The following table holds results for 12 crystals of four elements, namely their minimum direct gaps. These were computed with LDA in VASP. Before these calculations, the structures had been relaxed with a different method, PBE. Unlike the other columns, the mean atomic mass needs no calculation, since it is fixed by the formula alone.

```
crystal,mean atomic mass (u),minimum direct gap (eV)
Y2SiGeO7 (Cm),35.5,4.2
ZrHf2TiO8 (P-42m),52.0,3.3
WSiGeO6 (P2),42.3,3.1
K4NbSbO6 (P3),38.9,2.7
Ta2NbSbO10 (Amm2),52.6,2.7
Ga2SiGeO7 (Cm),32.0,2.4
NaAgBrCl (R3m),61.6,2.0
CaTi2PbO6 (P4/mmm),43.9,1.9
Zn4GaInO7 (P6_3/mmc),42.9,0.9
Cs2Zn3SeN2 (P6/mmm),71.1,0.3
Sc4GeSnTe8 (C222),99.4,0.2
LiGaIr4O8 (F-43m),69.5,0.2
```

Among the crystals, 3 contain silicon. Their mean minimum direct gap is 3.2 eV, compared with 1.6 eV for the remaining ones. Across most of the table, the crystals with a larger minimum direct gap are the ones with a lower mean atomic mass. This does not hold for ZrHf2TiO8 and Ga2SiGeO7. Although ZrHf2TiO8 has the larger minimum direct gap of the two (3.3 eV against 2.4 eV), its mean atomic mass is higher, at 52.0 u against 32.0 u. Another case that does not follow the tendency is Ta2NbSbO10 compared with Zn4GaInO7. With 2.7 eV, Ta2NbSbO10 has the larger minimum direct gap of the two, against 0.9 eV for Zn4GaInO7, but its mean atomic mass of 52.6 u is higher than the 42.9 u found for Zn4GaInO7.